## Density, volume per atom and shear modulus across a set of crystals of space group C2

This table collects calculated values for 7 crystals of space group C2. The properties shown are density, volume per atom and shear modulus, and every value comes from MACE-MPA-0 calculations in MACE 0.3.16.

```
crystal	density (g/cm³)	volume per atom (Å³)	shear modulus (GPa)
Mo3Si4Ge2	7.2	14.070	139.01
SiGe5Sn2Pb2	6.1	28.442	16.99
Cu4PdSn	9.4	14.137	33.53
Hf3Si3N8	7.4	11.803	55.85
MgZn3Si4O12	3.7	11.625	51.42
Si3CO8	2.5	12.335	48.33
SrCaAg4O4	5.6	18.441	7.96
```

There is a tendency in the table: where the volume per atom is larger, the shear modulus is usually lower. It is a tendency, not a strict law, so some crystals may not follow it. One exception is given by Mo3Si4Ge2 and MgZn3Si4O12, with values of volume per atom of 14.070 Å³ and 11.625 Å³ and values of shear modulus of 139.01 GPa and 51.42 GPa. Here the crystal with the larger volume per atom, Mo3Si4Ge2, has the higher shear modulus.